### Computed minimum direct gap, effective electron mass, volume per atom and formation energy for crystals of space group I4/mcm

Calculations with PBEsol in VASP 6.6.1 give the minimum direct gap, effective electron mass, volume per atom and formation energy of 8 crystals of space group I4/mcm, collected in the table.

| crystal | minimum direct gap (eV) | electron mass (mₑ) | volume per atom (Å³) | formation energy (eV/atom) |
|---|---|---|---|---|
| AlGaO3 | 0.5 | 0.2 | 9.4 | -2.116 |
| BaHfS3 | 1.2 | 0.3 | 23.7 | -1.910 |
| KHBr2 | 4.4 | 0.3 | 27.1 | -1.150 |
| Na3ZnCl5 | 3.7 | 0.4 | 22.5 | -1.540 |
| SrTaNO2 | 0.8 | 0.4 | 12.8 | -2.485 |
| SrTiO3 | 1.9 | 0.6 | 11.8 | -3.286 |
| K3ZnH5 | 3.6 | 0.6 | 16.8 | -0.253 |
| ScGaO3 | 2.5 | 1.5 | 10.3 | -2.487 |

Among these crystals, the volume per atom of KHBr2 is largest, at 27.1 Å³. That of AlGaO3 is smallest, at 9.4 Å³. Crystals with a larger volume per atom tend to have a higher formation energy as well. The trend does not hold for BaHfS3 and K3ZnH5. Although the volume per atom of BaHfS3 is larger (23.7 Å³ versus 16.8 Å³), its formation energy, -1.910 eV/atom, is lower than that of K3ZnH5, -0.253 eV/atom. A further exception is SrTiO3: its volume per atom is larger than that of AlGaO3 (11.8 Å³ against 9.4 Å³), yet its formation energy is lower (-3.286 eV/atom against -2.116 eV/atom). For the 4 crystals that contain oxygen, the volume per atom averages 11.1 Å³, compared with 22.5 Å³ for the rest.